This entry records the substitution energy and maximum gap near the Fermi level of 14 point defects in crystals that contain indium. The values came from r2SCAN calculations run in the unnamed code.

```
crystal       crystal structure                                                             defect  substitution energy (eV)  max. gap near the Fermi level (eV)
AlGaInP3                   P3m1                                         Hg-doped, cell of 24 atoms                       2.5                               1.348
InBi2SbTe4S2                  –                                  Mg-doped, sheet, cell of 20 atoms                      -0.7                               1.056
AlIn5As6                     Cm                                         Zn-doped, cell of 24 atoms                       0.7                               0.482
Zn2In2CdO6                  R3m                                         Al-doped, cell of 44 atoms                      -3.8                               0.912
InCu7O4                    C2/m                                          F-doped, cell of 36 atoms                      -0.2                               0.434
InS                        Pnnm                                         Zn-doped, cell of 32 atoms                       3.8                               1.507
InHO2                    Pmn2_1                                          F-doped, cell of 32 atoms                       0.1                               2.280
Sc3InN4                    Pmm2  Mn-doped, +2% biaxial strain in the (001) plane, cell of 32 atoms                       3.6                               0.831
Al4GaInN6                    Cm                                          C-doped, cell of 48 atoms                       4.7                               1.932
Ba2In2O5                   Ima2                                         Cd-doped, cell of 36 atoms                       2.7                               1.431
In2O3                      R-3c                                         Mo-doped, cell of 40 atoms                       0.7                               1.976
GaInO3                 P6_3/mmc                                         Ni-doped, cell of 40 atoms                       3.7                               0.707
In2Se3                        –                                   P-doped, sheet, cell of 30 atoms                       2.2                               0.781
ScIn3S6                      R3                                         Se-doped, cell of 30 atoms                       0.3                               1.793
```

No clear relation between the maximum gap near the Fermi level and the substitution energy was seen in this table. Averaged over the 3 crystals that contain gallium, the substitution energy was 3.6 eV, against 0.9 eV for the rest.

All defects were treated as neutral, and the energies refer to atoms exchanged with the pure elements.